We calculated the mean nearest-neighbour distance and density of states near the Fermi level of 9 crystals that contain barium with PBEsol. The runs were done in VASP. The table shows the results. Note on the mean atomic mass: it is taken from the formula. It was not calculated.

```json
[
  {"crystal": "BaHfH6 (C2/m)", "mean nearest-neighbour distance (Å)": 2.05, "DOS within 0.2 eV of the Fermi level (states/eV per atom)": 0.019, "mean atomic mass (u)": 40},
  {"crystal": "BaSrZr2Se6 (P-6m2)", "mean nearest-neighbour distance (Å)": 2.84, "DOS within 0.2 eV of the Fermi level (states/eV per atom)": 0.238, "mean atomic mass (u)": 88},
  {"crystal": "Ba2LiSbO4 (P4/mmm)", "mean nearest-neighbour distance (Å)": 2.21, "DOS within 0.2 eV of the Fermi level (states/eV per atom)": 0.436, "mean atomic mass (u)": 58},
  {"crystal": "BaPtSn (P-6m2)", "mean nearest-neighbour distance (Å)": 2.95, "DOS within 0.2 eV of the Fermi level (states/eV per atom)": 0.805, "mean atomic mass (u)": 150},
  {"crystal": "Ba2RuPbO6 (P4/mmm)", "mean nearest-neighbour distance (Å)": 2.19, "DOS within 0.2 eV of the Fermi level (states/eV per atom)": 0.210, "mean atomic mass (u)": 68},
  {"crystal": "BaLa2Zr (P-6m2)", "mean nearest-neighbour distance (Å)": 3.39, "DOS within 0.2 eV of the Fermi level (states/eV per atom)": 1.476, "mean atomic mass (u)": 127},
  {"crystal": "BaInP (P6_3/mmc)", "mean nearest-neighbour distance (Å)": 2.95, "DOS within 0.2 eV of the Fermi level (states/eV per atom)": 0.478, "mean atomic mass (u)": 94},
  {"crystal": "Ba2Bi (I4/mmm)", "mean nearest-neighbour distance (Å)": 3.59, "DOS within 0.2 eV of the Fermi level (states/eV per atom)": 0.690, "mean atomic mass (u)": 161},
  {"crystal": "Ba2CeRuO6 (Fm-3m)", "mean nearest-neighbour distance (Å)": 2.20, "DOS within 0.2 eV of the Fermi level (states/eV per atom)": 0.398, "mean atomic mass (u)": 61}
]
```

Crystals with a higher mean atomic mass mostly have a larger mean nearest-neighbour distance. Compare Ba2RuPbO6 and Ba2LiSbO4. Ba2RuPbO6 has a higher mean atomic mass, 68 u against 58 u. Yet its mean nearest-neighbour distance is smaller, 2.19 Å against 2.21 Å. The mean nearest-neighbour distance is largest for Ba2Bi (3.59 Å) and smallest for BaHfH6 (2.05 Å).